This table summarises the elastic constant C13 and elastic constant C11 of 10 crystals of three elements. Each value comes from a PET-OMat-S calculation run in UPET 0.3.1.

| crystal | structure | C13 (GPa) | C11 (GPa) |
|---|---|---|---|
| CsNaAu2 | P4/mmm | 7.19 | 24.62 |
| Zn2CdTe3 | P6_3mc | 22.36 | 62.85 |
| SrZn3Ga | I4mm | 42.19 | 78.57 |
| MnPtTe2 | P-3m1 | 63.95 | 106.46 |
| MgSc2N | P6_3/mmc | 23.90 | 161.26 |
| AlNiCu3 | R3m | 95.99 | 214.37 |
| VCrP2 | P-3m1 | 146.90 | 258.35 |
| Zr2CrB2 | P4/mbm | 98.81 | 278.07 |
| AlCo2W | P4/mmm | 171.12 | 370.94 |
| Ta4CN2 | I-4m2 | 149.00 | 666.06 |

On the whole, the elastic constant C11 tends to rise with the elastic constant C13. Compare SrZn3Ga with MgSc2N: the former has the higher elastic constant C13, at 42.19 GPa against 23.90 GPa, but its elastic constant C11 of 78.57 GPa is lower than the 161.26 GPa of MgSc2N. AlCo2W tops the table for elastic constant C13 with 171.12 GPa, while CsNaAu2 comes last with 7.19 GPa.